# Exercise: density, elastic constant C44 and minimum direct gap for a set of crystals of three elements

The table below listed the density, elastic constant C44 and minimum direct gap of 11 crystals of three elements, all calculated with PBEsol+D3 in SIESTA 5.4.2.

| crystal | structure | density (g/cm³) | C44 (GPa) | minimum direct gap (eV) |
|---|---|---|---|---|
| MgBe2N2 | P-3m1 | 3.1 | 195 | 5.266 |
| Rb3BrCl2 | P-3m1 | 3.1 | 12 | 4.543 |
| AlAgO2 | R-3m | 6.4 | 3 | 2.875 |
| MgBe2P2 | P-3m1 | 2.5 | 44 | 2.692 |
| MgGeN2 | R-3m | 5.5 | 139 | 2.660 |
| MgBe2As2 | P-3m1 | 4.2 | 26 | 2.562 |
| NaAgBr2 | R-3m | 5.1 | 18 | 2.421 |
| Al2SeS | P6_3mc | 3.0 | 12 | 2.239 |
| SrCaS2 | P4/mmm | 3.3 | 29 | 2.204 |
| AlAgS2 | I-42d | 4.0 | 23 | 2.090 |
| Ca2AsBr | R-3m | 3.7 | 28 | 1.726 |

Knowing the elastic constant C44 of a crystal in this set did not tell us much about its density. At one end of the range stood MgBe2N2, with an elastic constant C44 of 195 GPa, the highest elastic constant C44 in the table. At the other end stood AlAgO2, with 3 GPa.